### Work function and density of states near the Fermi level for a set of films with (001) faces

This table gives the work function and density of states near the Fermi level for 9 films with (001) faces. The values come from calculations with PBE, done in GPAW. These calculations start from structures relaxed with LDA.

```
crystal	crystal structure	film	work function (eV)	DOS within 0.2 eV of the Fermi level (states/eV per atom)
CuS(001)	Cmcm	13.2 Å	3.02	0.201
NbC(001)	rock salt	4.4 Å	3.32	0.360
CaGe(001)	Cmcm	7.9 Å	3.47	0.442
TiB(001)	Pnma	4.5 Å	3.85	0.994
Al5Cu(001)	P2/m	20.0 Å	4.04	0.373
Al2CoRu(001)	P2_1	9.3 Å	4.53	1.078
NiCu(001)	–	8 Å, Cu at the surface	4.64	1.233
Co2NiSi6(001)	Immm	11.2 Å	4.93	0.448
Co2C(001)	Pnnm	7.1 Å	5.14	1.435
```

In most cases, a larger work function goes with a higher density of states near the Fermi level. Co2NiSi6(001) and Al2CoRu(001) go against this tendency. The work function of Co2NiSi6(001) is larger, 4.93 eV against 4.53 eV. Yet its density of states near the Fermi level is lower, 0.448 states/eV per atom against 1.078 states/eV per atom. At the top of the range in density of states near the Fermi level stands Co2C(001), with 1.435 states/eV per atom. At the bottom stands CuS(001), with 0.201 states/eV per atom. The 3 crystals that contain cobalt have a mean density of states near the Fermi level of 0.987 states/eV per atom. For the others, the mean is 0.601 states/eV per atom.